Calculated values (PBE+D3(BJ), VASP) of the density, maximum zone-centre phonon frequency without LO shift and lattice parameter a are tabulated for 6 crystals of space group P4_2/nmc. Mean atomic masses are taken from the formulas, not from the calculations.

| crystal | density (g/cm³) | mean atomic mass (u) | max. phonon at Γ, no LO shift (cm⁻¹) | a (Å) |
|---|---|---|---|---|
| HgI2 | 6.3 | 151.46 | 132.89 | 4.4196 |
| PbS2 | 5.8 | 90.44 | 295.95 | 4.0526 |
| SnS2 | 4.0 | 60.94 | 375.12 | 3.7674 |
| GeS2 | 3.5 | 45.58 | 449.87 | 3.4829 |
| ZnCl2 | 3.1 | 45.43 | 309.27 | 3.6781 |
| SiS2 | 2.5 | 30.74 | 641.88 | 3.3499 |

Where the lattice parameter a is larger, the maximum zone-centre phonon frequency without LO shift is mostly lower. Against the tendency, the maximum zone-centre phonon frequency without LO shift of SnS2 is higher than that of ZnCl2 (375.12 cm⁻¹ against 309.27 cm⁻¹), although SnS2 has the larger lattice parameter a (3.7674 Å against 3.6781 Å).